## Calculated volume per atom and density of crystals that contain sulfur

Here you find 9 crystals that contain sulfur with their volume per atom and density, each calculated with PBE+D3(BJ) in GPAW 26.7.0.

| crystal | volume per atom (Å³) | density (g/cm³) |
|---|---|---|
| TaAlS4 (P-6m2) | 17.808 | 5.2 |
| PtS2 (P6_3mc) | 18.523 | 7.7 |
| Ti2W2Se5S3 (P3m1) | 19.390 | 6.8 |
| TaMoS4 (P-6m2) | 18.044 | 6.2 |
| NbVSe2S2 (P-6m2) | 18.801 | 5.4 |
| ZrReTeS3 (P3m1) | 20.702 | 6.7 |
| HfReMo2S8 (P3m1) | 18.210 | 6.2 |
| Al8Se5S3 (P3m1) | 23.335 | 3.1 |
| Cd2SeS (R-3m) | 21.162 | 6.6 |

Of all entries, PtS2 shows the highest density (7.7 g/cm³) and Al8Se5S3 the lowest (3.1 g/cm³). The density goes up and down with no clear dependence on the volume per atom. The density of a crystal is its mean atomic mass over its volume per atom. A factor of 1.6605 converts u per Å³ into g/cm³.